The maximum atomic spin moments of crystals of space group Pnma

Calculated with SCAN in VASP, the maximum atomic spin moments of 10 crystals of space group Pnma are set out below. All crystal structures were relaxed beforehand with PBEsol. Unlike the other values, the mean atomic mass is fixed by the formula and was not calculated.

| crystal | max. spin moment of an atom (μB) | mean atomic mass (u) |
|---|---|---|
| Co2Si | 1.0 | 48.7 |
| VO2 | 1.1 | 27.6 |
| Co2Ge | 1.1 | 63.5 |
| Co2NiB | 1.5 | 46.8 |
| Co2PdB | 1.5 | 58.8 |
| FeAs | 1.6 | 65.4 |
| FeCo2B | 2.8 | 46.1 |
| MnCo2B | 3.1 | 45.9 |
| LiMnPO4 | 4.6 | 22.4 |
| EuH2 | 6.6 | 51.3 |

Within this set of crystals, the mean atomic mass cannot be read off from the maximum atomic spin moment. Of the crystals listed, EuH2 has the largest maximum atomic spin moment (6.6 μB) and Co2Si the smallest maximum atomic spin moment (1.0 μB). Taking the 6 crystals that contain cobalt separately gives a mean maximum atomic spin moment of 1.8 μB, while the remaining crystals average 3.5 μB.